**Computed values of minimum optical phonon frequency, volume per atom and maximum zone-centre phonon frequency without LO shift for crystals that contain tellurium**

The table lists the minimum optical phonon frequency, volume per atom and maximum zone-centre phonon frequency without LO shift of 16 crystals that contain tellurium, calculated with SevenNet-0 in SevenNet.

| crystal | structure | min. optical phonon at Γ (cm⁻¹) | volume per atom (Å³) | max. phonon at Γ, no LO shift (cm⁻¹) |
|---|---|---|---|---|
| GaTlTeS | Fmmm | -99.36 | 28.3 | 269.4 |
| ScGeSbTe2Se2 | I-4m2 | -71.70 | 28.7 | 168.6 |
| MoTeO6 | P4/mbm | -238.70 | 13.5 | 864.5 |
| Hg2TeSe | P3m1 | 17.81 | 34.0 | 143.9 |
| SrMoTeO6 | P312 | -69.40 | 15.0 | 621.2 |
| P2TeSe | R-3m | -194.85 | 21.4 | 230.4 |
| Ga2PbTe4 | I-4m2 | -97.81 | 32.4 | 182.4 |
| Be7HgTe2S6 | P3m1 | 25.10 | 17.7 | 643.0 |
| HgSnTeSe | Ima2 | 15.39 | 30.0 | 148.7 |
| NbTeS | F-43m | 49.93 | 24.9 | 335.2 |
| HgZnTe2 | P3m1 | 29.82 | 33.0 | 142.8 |
| Ni3TeO6 | R3 | 143.83 | 10.7 | 605.9 |
| Pb2TeSe | P3m1 | 25.34 | 41.2 | 100.3 |
| GeBi2Te3S | Imm2 | -142.72 | 32.8 | 193.3 |
| YScTe2 | R-3m | 92.92 | 27.5 | 201.4 |
| ReTeS | F-43m | 59.53 | 22.8 | 393.0 |

No clear relation between the maximum zone-centre phonon frequency without LO shift and the minimum optical phonon frequency is apparent in the table. Of the crystals listed, Ni3TeO6 has the highest minimum optical phonon frequency (143.83 cm⁻¹) and MoTeO6 the lowest (-238.70 cm⁻¹).

By convention, the table reports imaginary phonon frequencies with a negative sign. Any such frequency means that the structure is unstable in the form considered.